Results for crystals that contain fluorine: Debye temperature, Poisson's ratio and volume per atom

Here you find 9 crystals that contain fluorine, each with its Debye temperature, Poisson's ratio and volume per atom. These numbers come from PET-MAD-S 1.6 calculations run in UPET.

```
crystal             structure  elastic Debye temperature (K)  Poisson's ratio  volume per atom (Å³)
KMgF3        cubic perovskite                          580.8            0.230                  12.6
CsKMg2F6                Fm-3m                          470.5            0.217                  13.8
CuGePF                 P4/mmm                          391.8            0.289                  14.9
LuYF6                    P2/m                          372.0            0.297                  14.2
Sr3PbF8                  C2/m                          329.2            0.306                  16.5
BaF2                 fluorite                          295.6            0.299                  19.8
BaYSe2F                P4/mmm                          282.0            0.266                  27.4
Cs2LiGaH4F2              C2/m                          229.2            0.259                  16.7
In2SnF6                 Fm-3m                          164.5            0.359                  18.0
```

The volume per atom is largest for BaYSe2F (27.4 Å³) and smallest for KMgF3 (12.6 Å³). On the whole, a larger volume per atom tends to come with a lower Debye temperature. This does not hold for BaF2 and Cs2LiGaH4F2. The volume per atom of BaF2 is larger (19.8 Å³ against 16.7 Å³), but its Debye temperature of 295.6 K is higher than the 229.2 K of Cs2LiGaH4F2.